### Computed density and elastic constant C13 across crystals that contain copper

Using UPET with PET-OMat-S, we obtained the density and elastic constant C13 of 12 crystals that contain copper, listed below.

```json
[
  {"crystal": "CoCu3Ag", "structure": "I4mm", "density (g/cm³)": 9.23, "C13 (GPa)": 119},
  {"crystal": "CoCu", "structure": "P-3m1", "density (g/cm³)": 8.98, "C13 (GPa)": 94},
  {"crystal": "Co3Cu", "structure": "P4/mmm", "density (g/cm³)": 8.98, "C13 (GPa)": 139},
  {"crystal": "CoCu8", "structure": "I4/mmm", "density (g/cm³)": 8.95, "C13 (GPa)": 129},
  {"crystal": "AlCu3Ag", "structure": "R3m", "density (g/cm³)": 7.82, "C13 (GPa)": 80},
  {"crystal": "Al2Co3Cu3", "structure": "R-3m", "density (g/cm³)": 7.39, "C13 (GPa)": 74},
  {"crystal": "Al3CuIr", "structure": "P3m1", "density (g/cm³)": 7.19, "C13 (GPa)": 67},
  {"crystal": "MgFeCuMo", "structure": "P4mm", "density (g/cm³)": 6.91, "C13 (GPa)": 97},
  {"crystal": "Cu2PbAsP", "structure": "P4mm", "density (g/cm³)": 6.89, "C13 (GPa)": 46},
  {"crystal": "AlNiCu", "structure": "P3m1", "density (g/cm³)": 6.64, "C13 (GPa)": 83},
  {"crystal": "CrCuSn2O6", "structure": "R3", "density (g/cm³)": 6.31, "C13 (GPa)": 88},
  {"crystal": "Ba2CuTeSe6", "structure": "I4/m", "density (g/cm³)": 5.32, "C13 (GPa)": 11}
]
```

Crystals with a higher elastic constant C13 tend to have a higher density as well. The trend does not hold for CrCuSn2O6 and Al3CuIr. Although CrCuSn2O6 has the higher elastic constant C13 (88 GPa versus 67 GPa), its density of 6.31 g/cm³ is lower than the 7.19 g/cm³ of Al3CuIr. The 5 crystals that contain cobalt have a mean density of 8.71 g/cm³, compared with 6.73 g/cm³ for the rest. CoCu3Ag shows the highest density in the table, at 9.23 g/cm³, while Ba2CuTeSe6 shows the lowest, at 5.32 g/cm³.